**Computed work function and density of states near the Fermi level across films that contain tellurium**

Calculations with MS2 in GPAW gave the work function and density of states near the Fermi level of 6 films that contain tellurium, which are listed here. The geometries used here had been relaxed with PBEsol.

| crystal | crystal structure | film | work function (eV) | DOS within 0.2 eV of the Fermi level (states/eV per atom) |
|---|---|---|---|---|
| TeSe(001) | P4/mmm | 9.4 Å | 4.419 | 0.52 |
| NiTe2(10-11) | CdI2 type | 11.1 Å | 4.951 | 0.46 |
| TaTe3S(110) | – | 9 Å, S at the surface | 4.262 | 0.44 |
| TaTe3Se(110) | – | 9 Å, Se at the surface | 4.215 | 0.42 |
| YInBiTe3(10-10) | – | 8 Å, Y at the surface | 4.952 | 0.34 |
| CdGeTe2(100) | – | 12 Å, Cd at the surface | 4.632 | 0.31 |

The work function ranges from 4.215 eV for TaTe3Se(110) to 4.952 eV for YInBiTe3(10-10). The work function varies without clear dependence on the density of states near the Fermi level in this table.